For 12 crystals of space group Cm, the transverse speed of sound, estimated Vickers hardness, longitudinal speed of sound and bulk modulus were calculated with SevenNet-0 using SevenNet and are given below.

```
crystal      transverse speed of sound (km/s)  estimated Vickers hardness (GPa)  longitudinal speed of sound (km/s)  bulk modulus (GPa)
In3SbAsP                                  1.7                               2.3                                 3.5                  42
In6SbAs4P                                 1.7                               2.3                                 3.4                  41
Al2In3BAs6                                2.2                               3.4                                 4.2                  57
Al5InSbAs4P                               2.6                               4.0                                 5.0                  63
Al5Ga3SbP7                                3.1                               4.7                                 6.0                  76
Ga5Sb2AsP2                                2.1                               3.3                                 4.1                  54
AlGa4P5                                   2.8                               4.3                                 5.5                  73
AlIn2As3                                  2.1                               3.2                                 4.0                  49
Ga5InSb3As3                               1.9                               2.7                                 3.6                  44
AlIn3BP5                                  2.5                               3.9                                 5.1                  71
Al2In3As2P3                               2.5                               4.1                                 4.8                  61
Si7Ge4Sn                                  2.9                               4.7                                 5.5                  69
```

Crystals with a higher estimated Vickers hardness tend to have a higher transverse speed of sound as well. Al2In3As2P3 departs from this trend: its estimated Vickers hardness of 4.1 GPa exceeds the 4.0 GPa of Al5InSbAs4P, yet its transverse speed of sound of 2.5 km/s is lower than the 2.6 km/s of Al5InSbAs4P. The mean transverse speed of sound is 2.1 km/s among the 8 crystals that contain arsenic and 2.8 km/s among the others.